### Change in volume per atom and distance to the site's neighbours across a set of chlorine-doped crystals

What follows is a table of 10 chlorine-doped crystals together with their change in volume per atom and distance to the site's neighbours. The values are not measured but calculated, using PBE as implemented in Quantum ESPRESSO.

```
crystal    crystal structure                                                               defect  change in volume (%)  mean distance to neighbours (Å)
MnO2                  P4_2nm                                           Cl-doped, cell of 36 atoms                 3.556                            2.193
TiIrO4                  Cmmm                                           Cl-doped, cell of 24 atoms                 3.356                            2.364
MgZnO2                  P3m1                                           Cl-doped, cell of 32 atoms                 5.190                            2.388
ZnO                 wurtzite                                           Cl-doped, cell of 36 atoms                 3.790                            2.428
Ag2O                   Pn-3m                                           Cl-doped, cell of 24 atoms                 7.240                            2.460
Zn2SeS                   R3m                                           Cl-doped, cell of 28 atoms                 2.030                            2.630
Nb3S4                 P6_3/m                                           Cl-doped, cell of 28 atoms                 1.126                            2.704
PbS                   I4/mmm  Cl-doped, −0.5% biaxial strain in the (001) plane, cell of 32 atoms                 0.399                            3.119
SrS                rock salt                                           Cl-doped, cell of 32 atoms                -0.402                            3.123
Cd3Hg2Te5                R3m                                           Cl-doped, cell of 30 atoms                 1.190                            3.125
```

The distance to the site's neighbours and the change in volume per atom tend to run in opposite directions: where the distance to the site's neighbours is larger, the change in volume per atom is mostly smaller. The tendency does not hold everywhere. Compared with Cl-doped MnO2, Cl-doped Ag2O has the larger distance to the site's neighbours (2.460 Å against 2.193 Å) but a change in volume per atom that is larger, 7.240 % against 3.556 %.

The tendency is broken as well by Cl-doped ZnO and Cl-doped TiIrO4. Of the two, Cl-doped ZnO has the larger distance to the site's neighbours (2.428 Å against 2.364 Å), whereas its change in volume per atom is larger: 3.790 % for Cl-doped ZnO and 3.356 % for Cl-doped TiIrO4. Among these crystals the change in volume per atom is largest for Cl-doped Ag2O, at 7.240 %, and smallest for Cl-doped SrS, at -0.402 %.